# Volume per atom and density of crystals that contain platinum

We calculated volume per atom and density for 12 crystals that contain platinum with PET-MAD-S 1.6, using UPET 0.3.1, and put the results in the table below. The mean atomic mass follows directly from the chemical formula, so no calculation was needed for it.

| crystal | structure | volume per atom (Å³) | mean atomic mass (u) | density (g/cm³) |
|---|---|---|---|---|
| CuPtO2 | R-3m | 11.01 | 73 | 10.95 |
| Al4NiPt3 | R3 | 13.99 | 94 | 11.15 |
| PdPt7Si7Ge | P1 | 15.25 | 109 | 11.85 |
| PtW | P4/mmm | 15.27 | 189 | 20.60 |
| PdPt4 | C2/m | 15.32 | 177 | 19.23 |
| Ga2Pt6Ge | P-6 | 15.41 | 154 | 16.56 |
| PdPt3Si2Ge2 | Pm | 15.73 | 112 | 11.78 |
| ZrPtSi | Pnma | 16.38 | 105 | 10.62 |
| Ta5NbPtIr | Pmm2 | 16.91 | 173 | 17.00 |
| Hf3Pt4Si | Pm | 17.74 | 168 | 15.72 |
| HfPt2TeSe3S2 | Cm | 24.29 | 111 | 7.58 |
| PtBi2 | Pa-3 | 25.82 | 204 | 13.14 |

Roughly speaking, crystals with a higher density tend to have a higher mean atomic mass too. One exception is Al4NiPt3 against HfPt2TeSe3S2: Al4NiPt3 has the higher density (11.15 g/cm³ versus 7.58 g/cm³), but its mean atomic mass is lower, 94 u versus 111 u. Compare the volumes per atom: 24.29 Å³ for HfPt2TeSe3S2 and 13.99 Å³ for Al4NiPt3. That difference is the whole reason HfPt2TeSe3S2 comes out less dense, even though its atoms weigh more. PtW has the highest density here, 20.60 g/cm³. At the other end is HfPt2TeSe3S2, with 7.58 g/cm³.